For 6 crystals of three elements, the table gives density and volume per atom. The values come from PBE calculations run in the unnamed plane-wave code. Unlike the other columns, the mean atomic mass needs no calculation beyond the formula.

| crystal | structure | mean atomic mass (u) | density (g/cm³) | volume per atom (Å³) |
|---|---|---|---|---|
| NbMoTe4 | P-3m1 | 116.5 | 6.9 | 28.2 |
| MgCd3Te4 | P-43m | 109.0 | 5.1 | 35.8 |
| YTaSe3 | P6_3/mmc | 101.4 | 7.2 | 23.2 |
| Si2Bi2S | P-6m2 | 101.2 | 5.1 | 33.1 |
| Mg3IrSn2 | P4/mmm | 83.8 | 6.6 | 21.1 |
| Ta2AlN2 | P6/mmm | 83.4 | 8.9 | 15.5 |

As a rule, the entries with a higher density are those with a smaller volume per atom. NbMoTe4 and Mg3IrSn2 go against this: NbMoTe4 has the higher density of the two (6.9 g/cm³ against 6.6 g/cm³), yet its volume per atom is larger, 28.2 Å³ against 21.1 Å³. NbMoTe4 is the denser of the two even with more volume per atom. The reason is the mass of its atoms, 116.5 u on average compared with 83.8 u for Mg3IrSn2, because density is mass per atom over volume per atom. Since PBE usually gives slightly larger volumes than measured, its densities are slightly too low.